Calculated mean nearest-neighbour distance and surface energy of films that contain barium

The table below lists the calculated mean nearest-neighbour distance and surface energy of 18 films that contain barium, obtained with PET-OMat-S in UPET 0.3.1.

| crystal | crystal structure | film | mean nearest-neighbour distance (Å) | surface energy (J/m²) |
|---|---|---|---|---|
| BaHfAs2(11-20) | R-3m | 4.0 Å | 2.79 | 0.48 |
| BaCd2As2(10-11) | P-3m1 | 7.1 Å | 2.82 | 0.28 |
| BaMg2Ge2(100) | I4/mmm | 9.2 Å | 2.81 | 0.73 |
| BaCl2(001) | Pnma | 9.4 Å | 3.08 | 0.19 |
| BaNi2As2(101) | I4/mmm | 11.5 Å | 2.51 | 0.51 |
| Ba3Al3SiGe2(10-10) | R32 | 8.7 Å | 2.83 | 0.67 |
| CsBaI3(001) | Pnma | 10.1 Å | 3.54 | 0.12 |
| BaSi2(001) | P4_332 | 11.7 Å | 2.71 | 0.51 |
| BaZn2Ga2(100) | P4/nmm | 9.0 Å | 2.80 | 0.62 |
| BaBr2(001) | Pnma | 14.8 Å | 3.26 | 0.16 |
| BaPt(11-20) | NiAs type | 10.0 Å | 2.93 | 0.49 |
| BaCa2S3(11-20) | P-3m1 | 6.2 Å | 2.86 | 0.78 |
| BaNiCuAs2(100) | I-4m2 | 8.4 Å | 2.55 | 0.51 |
| BaMn2P2(101) | I4/mmm | 10.9 Å | 2.45 | 1.07 |
| BaCr2As2(101) | I4/mmm | 11.8 Å | 2.63 | 0.88 |
| BaHfTe3(100) | Pnma | 8.0 Å | 2.91 | 0.26 |
| BaAlGeF(101) | P4/nmm | 3.9 Å | 2.55 | 0.52 |
| Ba2Bi3(010) | Immm | 3.9 Å | 3.32 | 0.44 |

Surface energy and mean nearest-neighbour distance tend to move in opposite directions here, a higher surface energy mostly coming with a smaller mean nearest-neighbour distance. Against the tendency, BaCa2S3(11-20) combines a higher surface energy than BaNi2As2(101) (0.78 J/m² against 0.51 J/m²) with a mean nearest-neighbour distance that is larger (2.86 Å against 2.51 Å). At the top of the range stands CsBaI3(001), with a mean nearest-neighbour distance of 3.54 Å. At the bottom stands BaMn2P2(101), with 2.45 Å.